The table lists the surface energy and mean nearest-neighbour distance of 12 films with (11-20) faces, all calculated with PET-OMat-S in UPET 0.3.1.

```
crystal          crystal structure    film  surface energy (J/m²)  mean nearest-neighbour distance (Å)
InTl(11-20)                   R-3m  10.4 Å                   0.28                                 3.29
ZrHf(11-20)                WC type   4.8 Å                   1.64                                 2.96
AuPd(11-20)                   R-3m   7.1 Å                   1.25                                 2.77
Pb2SeS(11-20)                 R-3m   4.2 Å                   0.18                                 2.76
Pt(11-20)                      hcp   8.3 Å                   1.74                                 2.64
NiPd(11-20)                   R-3m   9.4 Å                   1.73                                 2.54
GaInAs2(11-20)                P3m1   6.2 Å                   0.43                                 2.52
MoP(11-20)                 WC type  11.2 Å                   2.29                                 2.43
Li3AgPCl(11-20)                R3m  14.2 Å                  -0.60                                 2.41
ScGaN2(11-20)                 P3m1  10.2 Å                   1.28                                 1.96
NbSiC2(11-20)                  R3m   9.6 Å                   1.70                                 1.92
NbVN2(11-20)                  P3m1   7.7 Å                   1.26                                 1.91
```

Of all entries, MoP(11-20) shows the highest surface energy and Li3AgPCl(11-20) the lowest surface energy. The surface energy does not follow the mean nearest-neighbour distance in any clear way within this set. NiPd(11-20) and GaInAs2(11-20) have nearly the same mean nearest-neighbour distance, 2.54 Å and 2.52 Å, but clearly different surface energies: 1.73 J/m² and 0.43 J/m².